Using SIESTA 5.4.2 at the AM05 level, we obtain the ionisation energy, band gap and electron affinity of 7 films with (11-20) faces, listed in the table. The crystal structures stem from an earlier relaxation with PBE.

| crystal | crystal structure | film | ionisation energy (eV) | band gap (eV) | electron affinity (eV) |
|---|---|---|---|---|---|
| Al2BiAs(11-20) | P3m1 | 8.6 Å | 4.52 | 1.074 | 3.4 |
| Al2GaInN4(11-20) | P3m1 | 4.9 Å | 5.16 | 1.042 | 4.1 |
| AlAuO2(11-20) | P6_3/mmc | 7.3 Å | 4.92 | 0.732 | 4.2 |
| Al2In3P5(11-20) | R3m | 6.1 Å | 5.29 | 0.676 | 4.6 |
| Si(11-20) | R-3 | 11.8 Å, H-capped | 4.43 | 0.585 | 3.8 |
| Ga2InSbAs2(11-20) | P3m1 | 6.4 Å | 4.80 | 0.452 | 4.3 |
| Al5As3P2(11-20) | R3m | 6.0 Å | 5.25 | 0.268 | 5.0 |

Sorting by electron affinity, we find that the ionisation energy mostly rises along with it. A comparison of Ga2InSbAs2(11-20) and Al2GaInN4(11-20) runs against this tendency. Ga2InSbAs2(11-20) has the larger electron affinity of the two (4.3 eV against 4.1 eV), while its ionisation energy (4.80 eV) is lower than that of Al2GaInN4(11-20) (5.16 eV). Among the crystals, Al2In3P5(11-20) reaches the highest ionisation energy with 5.29 eV, while Si(11-20) shows the lowest ionisation energy with 4.43 eV. The 3 crystals that contain indium have a mean ionisation energy of 5.08 eV, and the others have one of 4.78 eV.